Crystals of space group P2/m that contain tellurium: Young's modulus, maximum zone-centre phonon frequency without LO shift, bulk modulus and lattice parameter b

This table holds calculated Young's modulus, maximum zone-centre phonon frequency without LO shift, bulk modulus and lattice parameter b for 6 crystals of space group P2/m that contain tellurium. The method was PET-OMat-S+D3(BJ), and the program UPET.

| crystal | Young's modulus (GPa) | max. phonon at Γ, no LO shift (cm⁻¹) | bulk modulus (GPa) | b (Å) |
|---|---|---|---|---|
| LiInBi8Te14 | 50 | 241 | 42 | 4.376 |
| BiSbTe3 | 43 | 153 | 36 | 4.348 |
| Bi2Sb2Te5Se | 45 | 160 | 39 | 4.311 |
| Sb4Te5Se | 39 | 172 | 28 | 4.244 |
| BiSbTeSe2 | 47 | 175 | 36 | 4.197 |
| Ga4TeSe2S | 43 | 306 | 30 | 3.823 |

The lattice parameter b ranges from 3.823 Å for Ga4TeSe2S to 4.376 Å for LiInBi8Te14. The data show that a higher bulk modulus is usually found alongside a larger lattice parameter b. Against the tendency, BiSbTe3 shows a larger lattice parameter b than Bi2Sb2Te5Se (4.348 Å against 4.311 Å) together with a lower bulk modulus (36 GPa against 39 GPa).